## Table of band gaps for crystals of space group Pmn2_1 that contain oxygen

I calculated the band gaps of 13 crystals of space group Pmn2_1 that contain oxygen with r2SCAN, using VASP 6.6.1, and put the results in the table below. I took the crystal structures from an earlier relaxation with PBE and did not relax them again. The mean atomic mass isn't a calculated result. It follows directly from the formula.

| crystal | mean atomic mass (u) | band gap (eV) |
|---|---|---|
| TiWO5 | 44.5 | 1.27 |
| NbWO4 | 56.8 | 0.00 |
| NbVO5 | 32.0 | 2.03 |
| Ca2SeSO6 | 28.7 | 4.62 |
| Li3BiO4 | 36.7 | 1.76 |
| GaHO2 | 25.7 | 3.63 |
| Li3SbO4 | 25.8 | 3.28 |
| Li3PO4 | 14.5 | 6.64 |
| Li3AsO4 | 20.0 | 4.83 |
| SiGeO4 | 27.5 | 3.27 |
| TiSnO4 | 38.4 | 2.10 |
| TiCO4 | 20.6 | 0.93 |
| TaVO5 | 44.6 | 1.90 |

The band gap ranges from 0.00 eV for NbWO4 up to 6.64 eV for Li3PO4. In general, the band gap goes down as the mean atomic mass goes up. Where the mean atomic mass is higher, the band gap tends to be smaller. It doesn't hold for every pair. For TiSnO4 I get a mean atomic mass of 38.4 u and a band gap of 2.10 eV, for TiCO4 a mean atomic mass of 20.6 u and a band gap of 0.93 eV, so TiSnO4 has the higher mean atomic mass but its band gap is larger. The band gap drops steadily along Li3PO4 6.64 eV, Li3AsO4 4.83 eV, Li3SbO4 3.28 eV, Li3BiO4 1.76 eV, where the only change is one element moving down the group.